Below: volume per atom and transverse speed of sound for 8 crystals of space group Pm, as calculated with MACE-MPA-0+D3(BJ) in MACE.

```json
[
  {"crystal": "In3SbAs2", "volume per atom (Å³)": 30.6, "transverse speed of sound (km/s)": 1.8},
  {"crystal": "Na2Sb2Te3Se", "volume per atom (Å³)": 28.9, "transverse speed of sound (km/s)": 1.8},
  {"crystal": "Ga4Te2SeS", "volume per atom (Å³)": 26.1, "transverse speed of sound (km/s)": 2.0},
  {"crystal": "Zn4CdHgS6", "volume per atom (Å³)": 21.4, "transverse speed of sound (km/s)": 2.2},
  {"crystal": "Zn5HgS6", "volume per atom (Å³)": 20.5, "transverse speed of sound (km/s)": 2.3},
  {"crystal": "Ba2SeSO6", "volume per atom (Å³)": 17.2, "transverse speed of sound (km/s)": 2.3},
  {"crystal": "ZnIn6SiN8", "volume per atom (Å³)": 14.6, "transverse speed of sound (km/s)": 2.7},
  {"crystal": "Zr3HfO8", "volume per atom (Å³)": 12.1, "transverse speed of sound (km/s)": 3.5}
]
```

The volume per atom was largest for In3SbAs2 (30.6 Å³) and smallest for Zr3HfO8 (12.1 Å³). In most cases, a crystal with a higher transverse speed of sound showed a smaller volume per atom.